For 12 point defects in crystals that contain oxygen, the distance to the site's neighbours, change in volume per atom and maximum gap near the Fermi level were computed with r2SCAN, using the unnamed plane-wave code. The results are given in the table.

```
crystal     crystal structure                      defect  mean distance to neighbours (Å)  change in volume (%)  max. gap near the Fermi level (eV)
TiZnO3                    R-3                    12.5% Cd                            2.254                  1.86                               3.495
TiAl2O5                  Cmcm   S-doped, cell of 48 atoms                            2.249                  4.58                               2.777
La2MgHfO6              P2_1/c                     8.33% N                            2.338                  1.08                               2.906
MgTi2O5                  Cmcm  Zr-doped, cell of 48 atoms                            2.082                  1.52                               3.334
MgCr2O4              I4_1/amd  Cl-doped, cell of 28 atoms                            2.367                  4.11                               1.947
LiNbO2               P6_3/mmc                      25% Se                            2.612                 20.14                               0.975
MgZnO2                   P3m1  In-doped, cell of 36 atoms                            2.094                  2.53                               1.876
AlGaO3                    R3c                    12.5% Si                            1.824                  0.78                               4.473
Os3Sn15O14                 Cm   F-doped, cell of 32 atoms                            2.260                  0.97                               1.841
ScInCdO4                  R3m  Pb-doped, cell of 28 atoms                            2.353                  2.06                               0.831
Al3GaO6                    Cm  Si-doped, cell of 40 atoms                            1.652                  1.37                               4.510
BaLa2PdO5              P4/mbm  Se-doped, cell of 36 atoms                            2.305                  4.05                               2.377
```

The distance to the site's neighbours and the maximum gap near the Fermi level tend to move in opposite directions here: a larger distance to the site's neighbours usually comes with a smaller maximum gap near the Fermi level. La2MgHfO6 with 8.33% N and In-doped MgZnO2 go against this trend. La2MgHfO6 with 8.33% N has the larger distance to the site's neighbours of the two (2.338 Å against 2.094 Å), yet its maximum gap near the Fermi level (2.906 eV) is larger than that of In-doped MgZnO2 (1.876 eV). TiZnO3 with 12.5% Cd and F-doped Os3Sn15O14 have nearly the same distance to the site's neighbours (2.254 Å and 2.260 Å) but clearly different maximum gaps near the Fermi level: 3.495 eV and 1.841 eV. The maximum gap near the Fermi level ranges from 0.831 eV for Pb-doped ScInCdO4 to 4.510 eV for Si-doped Al3GaO6.